Calculations with rev-vdW-DF2, run in Quantum ESPRESSO, supplied the formation energy and band gap of the 6 crystals that contain lanthanum collected in the table below. The mean atomic mass shown alongside follows from the formula alone and is not a calculated result.

| crystal | structure | formation energy (eV/atom) | mean atomic mass (u) | band gap (eV) |
|---|---|---|---|---|
| LaTeCl | P6_3mc | −1.961 | 100.7 | 2.147 |
| LaGe2SbTe5 | P3m1 | −0.468 | 116.0 | 0.589 |
| La2GeI2 | R-3m | −1.486 | 120.8 | 0.356 |
| SrLaC12 | P4/mmm | 1.453 | 26.5 | 0.000 |
| CaLaC12 | P4/mmm | 1.469 | 23.1 | 0.000 |
| BaLaC12 | P4/mmm | 1.452 | 30.0 | 0.000 |

Broadly speaking, a larger band gap goes hand in hand with a lower formation energy in this table. LaGe2SbTe5 and La2GeI2 go against the tendency: LaGe2SbTe5 has the larger band gap of the two (0.589 eV against 0.356 eV), while its formation energy is higher (−0.468 eV/atom against −1.486 eV/atom). Averaged over the 3 crystals that contain carbon, the band gap comes to 0.000 eV. The remaining crystals average 1.031 eV.